### Calculated elastic constant C11, volume per atom and elastic constant C12 of crystals of three elements

The table lists the elastic constant C11, volume per atom and elastic constant C12 of 11 crystals of three elements, calculated with PET-OMat-S in UPET.

| crystal | structure | C11 (GPa) | volume per atom (Å³) | C12 (GPa) |
|---|---|---|---|---|
| Pt6Si2Pb | P-6 | 152 | 16.38 | 177 |
| Co2GeP | P-6m2 | 212 | 12.83 | 149 |
| CoCuPt | half-Heusler | 148 | 14.97 | 142 |
| Ru4SbP | P4mm | 281 | 15.53 | 121 |
| AlBiO3 | R3c | 286 | 11.39 | 111 |
| MgNi2Sb | Heusler | 131 | 14.70 | 102 |
| HfTiSi | half-Heusler | 56 | 20.71 | 93 |
| ScIn3C3 | P-6m2 | 150 | 18.30 | 90 |
| SrIn2Si2 | I4/mmm | 48 | 25.09 | 53 |
| CrCuTe2 | P-3m1 | 103 | 21.58 | 53 |
| YbNiSb | half-Heusler | 188 | 20.59 | 48 |

Among these crystals, the volume per atom is largest for SrIn2Si2 (25.09 Å³) and smallest for AlBiO3 (11.39 Å³). Crystals with a larger volume per atom tend to have a lower elastic constant C11.

Compared with MgNi2Sb, YbNiSb goes against the tendency. Its volume per atom is larger (20.59 Å³ against 14.70 Å³), but its elastic constant C11 is higher (188 GPa against 131 GPa). Crystals that contain silicon, 3 in number, have a mean volume per atom of 20.73 Å³, while the rest average 16.24 Å³. Although HfTiSi and YbNiSb are close in volume per atom (20.71 Å³ against 20.59 Å³), their elastic constants C11 are 56 GPa and 188 GPa.